For 11 crystals that contain selenium I calculated the mean nearest-neighbour distance, density and band gap with LDA, using GPAW 26.7.0, and collected the results below. No calculation is behind the mean atomic mass. It is read off the formula.

```
crystal      structure  mean nearest-neighbour distance (Å)  density (g/cm³)  band gap (eV)  mean atomic mass (u)
Sn2Pb2Se3S      I4/mmm                               2.9309            7.376            0.0                115.10
Ag2Se             Cmcm                               2.5120            7.893            0.2                 98.24
PdBiSe           P2_13                               2.6193           10.141            0.0                131.46
Pb2SeS            P4mm                               2.9141            8.327            0.2                131.36
VSe2         CdI2 type                               2.4408            6.369            0.0                 69.63
Ga2CdSe4           I-4                               2.4377            5.529            1.3                 81.11
Cd4TeSeS2         P3m1                               2.5501            5.612            0.0                 90.04
LiGaSeS     I2_12_12_1                               2.3380            3.764            2.5                 46.92
Hg6Te2SeS3        P3m1                               2.5822            8.082            0.0                136.16
ZrHf2Se2S4          Cm                               2.5354            6.246            0.3                 81.60
Cd2HgSeS2         P3m1                               2.5199            6.266            0.0                 94.75
```

Of all the crystals here, LiGaSeS has the smallest mean nearest-neighbour distance, 2.3380 Å, and Sn2Pb2Se3S the largest, 2.9309 Å. On the whole, mean atomic mass goes up with mean nearest-neighbour distance: where the mean nearest-neighbour distance is larger, the mean atomic mass tends to be higher too. Compare Sn2Pb2Se3S and Hg6Te2SeS3: Sn2Pb2Se3S has a mean nearest-neighbour distance of 2.9309 Å and Hg6Te2SeS3 one of 2.5822 Å, so Sn2Pb2Se3S has the larger mean nearest-neighbour distance. Its mean atomic mass is lower, though: 115.10 u for Sn2Pb2Se3S, 136.16 u for Hg6Te2SeS3. The same thing happens with Cd4TeSeS2 and Ag2Se. With 2.5501 Å, Cd4TeSeS2 has the larger mean nearest-neighbour distance (against 2.5120 Å for Ag2Se), but its mean atomic mass is lower: 90.04 u against 98.24 u.

Keep in mind that LDA usually gives band gaps below the measured ones.